**Calculated work function and interlayer binding energy for sheets that contain sulfur**

Below are 6 sheets that contain sulfur. Their work function and interlayer binding energy come from PBE+D3(BJ) calculations carried out in VASP 6.6.1.

```
crystal                          form  work function (eV)  binding energy of the two layers (J/m²)
VS2       parallel, S over a deeper S               5.509                                   0.5981
TaS2     turned 180°, S over a hollow               5.929                                   0.5454
Ta2SiS2            parallel, S over S               5.063                                   0.3918
NbS2               parallel, S over S               6.076                                   0.3803
TiS2               parallel, S over S               5.803                                   0.3395
MnS2              parallel, S over Mn               5.683                                   0.3384
```

Sorting the crystals by interlayer binding energy gives no clear pattern in their work function. Among these crystals, MnS2 has the lowest interlayer binding energy, 0.3384 J/m², while that of VS2 is highest, 0.5981 J/m².